This page collects calculated effective hole mass, minimum direct gap and effective electron mass for 14 crystals that contain aluminium. The calculations were carried out in VASP 6.6.1 at the mBJ level. The calculations were done on structures that had previously been relaxed with PBEsol.

```
crystal       structure  hole mass (mₑ)  minimum direct gap (eV)  electron mass (mₑ)
AlGa2InSb4           Cm            0.13                     0.59                 0.1
AlGa2BAs4            Pm            0.24                     0.85                 0.2
Al2Ga2Bi2Se9       Pbam            2.25                     1.10                 0.2
AlIn2N3              Cm            0.51                     1.60                 0.2
Al2InSbP2         I-4m2            0.30                     1.64                 0.3
YScAlN3            P3m1            0.51                     2.36                 0.4
ScAl2InN4          P3m1            0.76                     2.51                 0.4
Sc2AlInN4         I-4m2            0.73                     2.56                 0.6
BaZrAl2O6        P4/mmm            2.47                     3.00                 0.8
ScAl2InO6         I-42m            1.32                     3.49                 0.8
ScAl2BiO6            R3            1.64                     3.85                 0.6
GaAl3N4            P3m1            0.80                     4.39                 0.3
Y2AlGaO6          P-6m2            1.47                     5.30                 0.6
AlBN2              P3m1            0.87                     6.00                 0.5
```

Crystals with a larger effective electron mass tend to have a larger minimum direct gap as well. BaZrAl2O6 and AlBN2 go against this. Although the effective electron mass of BaZrAl2O6 (0.8 mₑ) is larger than that of AlBN2 (0.5 mₑ), a smaller minimum direct gap is obtained for BaZrAl2O6: 3.00 eV against 6.00 eV. The minimum direct gap of AlBN2, 6.00 eV, is the largest value in the table. At the other end, 0.59 eV is obtained for AlGa2InSb4. The mean minimum direct gap is 3.91 eV for the 4 crystals that contain oxygen and 2.36 eV for all others.